**Volume per atom, elastic constant C12 and elastic constant C44 of crystals that contain nitrogen from calculation**

This table holds calculated values, not measured ones: the volume per atom, elastic constant C12 and elastic constant C44 of 16 crystals that contain nitrogen, obtained with PET-OMat-S in UPET.

| crystal | volume per atom (Å³) | C12 (GPa) | C44 (GPa) |
|---|---|---|---|
| CdGeSbN (P3m1) | 22.911 | 37.2 | 11 |
| CdGeAsN (P3m1) | 20.184 | 49.4 | 18 |
| TaN (rock salt) | 10.785 | 145.6 | 26 |
| Lu2Sc6CN (Fm-3m) | 20.345 | 63.1 | 36 |
| Mn6Cd2CN (P4/mmm) | 12.834 | 75.2 | 45 |
| HfTaNb2N4 (P4mm) | 11.139 | 283.7 | 54 |
| Al3Ga2As4N (I-4m2) | 20.192 | 38.3 | 56 |
| Hf2W3N5 (P-6m2) | 10.939 | 156.0 | 98 |
| Hf3CN (R-3) | 14.358 | 127.2 | 106 |
| VFe2N3 (P-3m1) | 8.392 | 98.8 | 115 |
| Ti4TaN5 (P-6m2) | 10.089 | 124.8 | 128 |
| MgGeN2 (I-42d) | 12.082 | 86.0 | 132 |
| Hf2CrCN2 (P3m1) | 10.966 | 154.6 | 140 |
| ZrNb2Mo3N6 (P3m1) | 10.874 | 287.6 | 145 |
| CrMo3N4 (P-3m1) | 9.669 | 182.5 | 204 |
| TaW2MoCN3 (P3m1) | 10.520 | 220.0 | 222 |

Of all the crystals here, CdGeSbN has the largest volume per atom (22.911 Å³), while VFe2N3 has the smallest (8.392 Å³). As a tendency, the elastic constant C12 falls as the volume per atom rises in this table. The tendency does not hold for HfTaNb2N4 and VFe2N3. The volume per atom of HfTaNb2N4 is 11.139 Å³ and that of VFe2N3 is 8.392 Å³, but the elastic constant C12 of HfTaNb2N4, 283.7 GPa, is higher than the 98.8 GPa of VFe2N3.